## Data memo: defect formation energy and maximum gap near the Fermi level of point defects in crystals that contain scandium

Calculations with PBE in SIESTA 5.4.2 gave the defect formation energy and maximum gap near the Fermi level shown below for 9 point defects in crystals that contain scandium.

| crystal | crystal structure | defect | defect formation energy (eV) | max. gap near the Fermi level (eV) |
|---|---|---|---|---|
| ScNbO4 | Pmc2_1 | Sc vacancy, cell of 23 atoms | 13.34 | 2.357 |
| Sc4InN5 | C2/m | Sc vacancy (site 2 of 2), cell of 29 atoms | 9.26 | 1.252 |
| Sc2ZnO4 | R3m | O vacancy (next to 3 Sc), cell of 27 atoms | 6.28 | 1.404 |
| YSc6InN8 | Cmmm | In-on-Sc antisite (site 2 of 3), cell of 32 atoms | 4.86 | 0.605 |
| Sc5InN6 | P2/m | In-on-Sc antisite (site 3 of 3), cell of 24 atoms | 4.84 | 0.923 |
| ScPtSb | half-Heusler | Pt-on-Sc antisite, cell of 24 atoms | 4.36 | 0.239 |
| ScAlGaN3 | P3m1 | Ga-on-Sc antisite, cell of 24 atoms | 3.87 | 1.105 |
| Y2ScInN4 | I-4m2 | Y-on-Sc antisite, cell of 32 atoms | 0.20 | 0.799 |
| YScGaN3 | P3m1 | Y-on-Ga antisite, cell of 24 atoms | -2.60 | 0.469 |

The maximum gap near the Fermi level is largest for the Sc vacancy in ScNbO4, at 2.357 eV, and smallest for the Pt-on-Sc antisite in ScPtSb, at 0.239 eV. Crystals with a higher defect formation energy mostly have a larger maximum gap near the Fermi level as well. Compare the In-on-Sc antisite in YSc6InN8 and the Ga-on-Sc antisite in ScAlGaN3. The defect formation energy is 4.86 eV for the In-on-Sc antisite in YSc6InN8 and 3.87 eV for the Ga-on-Sc antisite in ScAlGaN3, and the maximum gap near the Fermi level is 0.605 eV for the In-on-Sc antisite in YSc6InN8 and 1.105 eV for the Ga-on-Sc antisite in ScAlGaN3. The crystal with the higher defect formation energy thus has the smaller maximum gap near the Fermi level, against the tendency.

All defects are neutral, and defect energies refer to atoms exchanged with the pure elements.